The table below lists the outward shift of the neighbours, maximum shift of a host atom and maximum gap near the Fermi level of 12 point defects in crystals that contain tellurium, all calculated with rev-vdW-DF2 in VASP.

| crystal | crystal structure | defect | mean outward shift of neighbours (Å) | max. shift of a host atom (Å) | max. gap near the Fermi level (eV) |
|---|---|---|---|---|---|
| W2TeSe3 | P3m1 | W-on-Se antisite (site 3 of 3), cell of 24 atoms | −0.17 | 0.17 | 0.5 |
| ScGe2SbTe5 | P3m1 | Te vacancy (next to 3 Sb), cell of 35 atoms | −0.17 | 0.18 | 0.3 |
| MoTe2 | P6_3/mmc | Mo-on-Te antisite, +1% biaxial strain in the (0001) plane, cell of 24 atoms | −0.14 | 0.14 | 0.2 |
| WMoTe2Se2 | P3m1 | Mo-on-Se antisite (next to 3 Mo), cell of 24 atoms | −0.11 | 0.12 | 0.3 |
| SnSb2Te4 | R-3m | Te vacancy (3-fold site), cell of 27 atoms | −0.11 | 0.15 | 0.2 |
| Mo2Te3Se | P-3m1 | Se-on-Te antisite (site 1 of 3), cell of 36 atoms | −0.06 | 0.06 | 0.3 |
| WMoTe3Se | P3m1 | Se-on-Te antisite (site 2 of 3), cell of 24 atoms | −0.04 | 0.04 | 0.6 |
| Ge2As2Te5 | P-3m1 | As vacancy, cell of 35 atoms | −0.02 | 0.32 | 0.4 |
| WMoTe4 | Pmma | Mo-on-W antisite, cell of 24 atoms | 0.00 | 0.00 | 0.7 |
| SnPb4Te2S3 | R3m | Pb vacancy (site 2 of 4), cell of 29 atoms | 0.04 | 0.17 | 0.7 |
| WMo3Te6Se2 | Pm | Te-on-Se antisite (next to 1 Mo and 2 W), cell of 24 atoms | 0.05 | 0.05 | 0.7 |
| WTeSe | P6_3mc | Te-on-Se antisite, cell of 24 atoms | 0.05 | 0.06 | 0.8 |

As a rule, outward shift of the neighbours and maximum gap near the Fermi level move together in this table. A larger outward shift of the neighbours tends to come with a larger maximum gap near the Fermi level, though not in every case. An exception appears with the Mo-on-Se antisite in WMoTe2Se2 and the W-on-Se antisite in W2TeSe3. Although the Mo-on-Se antisite in WMoTe2Se2 has the larger outward shift of the neighbours (−0.11 Å against −0.17 Å), its maximum gap near the Fermi level of 0.3 eV is smaller than the 0.5 eV of the W-on-Se antisite in W2TeSe3.